### Table of maximum atomic spin moments for crystals of space group R-3m

Calculations with LDA (VWN), run in FLEUR MaX-R8.1, provide the maximum atomic spin moments of the 6 crystals of space group R-3m below. A separate method, PBEsol, supplies the relaxed crystal structures used here. The mean atomic mass does not come from the calculations. It follows from the formula.

```
crystal,mean atomic mass (u),max. spin moment of an atom (μB)
Fe3Pb2,116.4,2.143
CsTmS2,91.5,1.629
CdNiO2,50.8,1.445
ZnNiO2,39.0,1.495
NiO,37.3,1.184
NaCrO2,26.7,2.614
```

In these crystals, the mean atomic mass does not follow the maximum atomic spin moment in any clear way. Averaged over the 3 crystals that contain nickel, the maximum atomic spin moment is 1.375 μB. The remaining crystals average 2.129 μB. The maximum atomic spin moment ranges from 1.184 μB for NiO to 2.614 μB for NaCrO2.